Silver-doped crystals and their calculated maximum atomic spin moment, gap between filled and empty levels and substitution energy

The table below lists the maximum atomic spin moment, gap between filled and empty levels and substitution energy of 9 silver-doped crystals, all calculated with PBEsol in VASP 6.6.1.

| crystal | crystal structure | defect | max. spin moment of an atom (μB) | gap between filled and empty levels (eV) | substitution energy (eV) |
|---|---|---|---|---|---|
| MnCuO2 | P-1 | Ag-doped, cell of 32 atoms | 3.470 | 0.39 | 0.46 |
| Mg4H7F | Amm2 | Ag-doped, cell of 24 atoms | 0.245 | 0.09 | 3.47 |
| Mg3Al2O6 | R3m | Ag-doped, cell of 44 atoms | 0.331 | 0.00 | 6.50 |
| MgZnGeSnO6 | R3 | Ag-doped, cell of 40 atoms | 0.421 | 0.00 | 6.75 |
| MgF2 | P4_2/mnm | Ag-doped, −2.4% biaxial strain in the (001) plane, cell of 24 atoms | 0.598 | 0.22 | 8.13 |
| SrF2 | fluorite | Ag-doped, cell of 24 atoms | 0.564 | 0.56 | 9.32 |
| Al2O3 | R-3c | Ag-doped, cell of 70 atoms | 0.724 | 0.63 | 9.44 |
| SiGeO4 | C222_1 | Ag-doped, cell of 24 atoms | 0.181 | 0.00 | 10.90 |
| HfTiO4 | F-43m | Ag-doped, cell of 24 atoms | 0.840 | 0.21 | 13.75 |

If we separate the 4 crystals that contain magnesium from the others, their mean gap between filled and empty levels is 0.08 eV against 0.36 eV. Crystals with a larger maximum atomic spin moment tend to have a larger gap between filled and empty levels as well, although the trend is not without exceptions. Ag-doped HfTiO4 and Ag-doped SrF2 show that the rule can fail. The maximum atomic spin moment is larger for Ag-doped HfTiO4 (0.840 μB) than for Ag-doped SrF2 (0.564 μB), whereas the gap between filled and empty levels is smaller for Ag-doped HfTiO4 (0.21 eV) than for Ag-doped SrF2 (0.56 eV). One more exception involves Ag-doped MnCuO2 and Ag-doped Al2O3. If we compare the two, the maximum atomic spin moment of Ag-doped MnCuO2 is larger, 3.470 μB against 0.724 μB. Its gap between filled and empty levels, however, is smaller: 0.39 eV for Ag-doped MnCuO2 and 0.63 eV for Ag-doped Al2O3.